The table lists the calculated elastic constant C13, elastic constant C11 and Fermi velocity of 8 crystals of space group P-4m2, obtained at the PBE level with VASP 6.6.1.

\begin{tabular}{lrrr}
\hline
crystal & C13 (GPa) & C11 (GPa) & mean Fermi velocity (×10⁵ m/s) \\
\hline
ZnCuO2 & 122 & 179.0 & 1.90 \\
NbGe2Sn & 51 & 62.7 & 3.51 \\
InAuP2 & 47 & 159.8 & 6.10 \\
CdPbAs2 & 35 & 66.6 & 4.01 \\
TiAlN2 & 146 & 329.2 & 2.94 \\
Cu2SeO & 85 & 114.9 & 4.63 \\
Ga2SbAs & 35 & 99.4 & 10.19 \\
Al2SbAs & 41 & 107.5 & 9.35 \\
\hline
\end{tabular}

Among these crystals, TiAlN2 had the highest elastic constant C11, at 329.2 GPa, and NbGe2Sn the lowest, at 62.7 GPa. Crystals with a higher elastic constant C13 mostly had a higher elastic constant C11 as well. The tendency did not hold for NbGe2Sn and Ga2SbAs. Although NbGe2Sn had the higher elastic constant C13, 51 GPa against 35 GPa, its elastic constant C11 was lower (62.7 GPa against 99.4 GPa). For the 3 crystals that contain arsenic, the average elastic constant C11 was 91.2 GPa. The remaining crystals averaged 169.1 GPa.